**The net spin moment per atom, density and volume per atom of crystals that contain titanium**

Calculated values of the net spin moment per atom, density and volume per atom are given below for 9 crystals that contain titanium. They were obtained with PBE, using SIESTA. No calculation enters the mean atomic mass, which is fixed by the formula of each crystal.

```
crystal    structure  net moment per atom (μB)  density (g/cm³)  volume per atom (Å³)  mean atomic mass (u)
TiCrO3           R-3                      0.44              4.8                 10.17                  29.6
TiCo       CsCl type                      0.42              6.7                 13.26                  53.4
TiV3O8          Immm                      0.25              4.5                 10.16                  27.4
TiVO4           Cmmm                      0.17              4.3                 10.39                  27.1
TiTaO4        Cmc2_1                      0.17              6.4                 12.62                  48.8
TiAu2         I4/mmm                      0.15             14.2                 17.25                 147.3
Ti2MnRu       P4/mmm                      0.12              7.4                 14.05                  62.9
Ti2MnCo       P4/mmm                      0.04              6.6                 13.16                  52.4
Ba2TiTaO6     P4/mmm                      0.02              7.3                 13.61                  59.9
```

Without a single exception, the sequence of the crystals by the mean atomic mass is the same as their sequence by the density.